Using RPBE in SIESTA, we calculated the mean nearest-neighbour distance and band gap of 8 films with (11-20) faces, which the table below summarizes.

| crystal | crystal structure | film | mean nearest-neighbour distance (Å) | band gap (eV) |
|---|---|---|---|---|
| Li3GaIn(11-20) | R3m | 4.6 Å | 2.78 | 0.0 |
| InBP2(11-20) | R3m | 5.5 Å | 2.11 | 0.0 |
| TiMoN2(11-20) | P-6m2 | 3.5 Å | 1.99 | 0.0 |
| CoAg(11-20) | WC type | 8.1 Å | 2.51 | 0.0 |
| GaAlP2(11-20) | R3m | 5.8 Å | 2.38 | 0.6 |
| Si2Pb(11-20) | P3m1 | 4.2 Å | 2.53 | 0.7 |
| Al2PN(11-20) | R3m | 5.2 Å | 2.00 | 0.8 |
| MgSnAs2(11-20) | R3m | 4.3 Å | 2.60 | 1.2 |

The band gap and the mean nearest-neighbour distance show no clear relation in this set.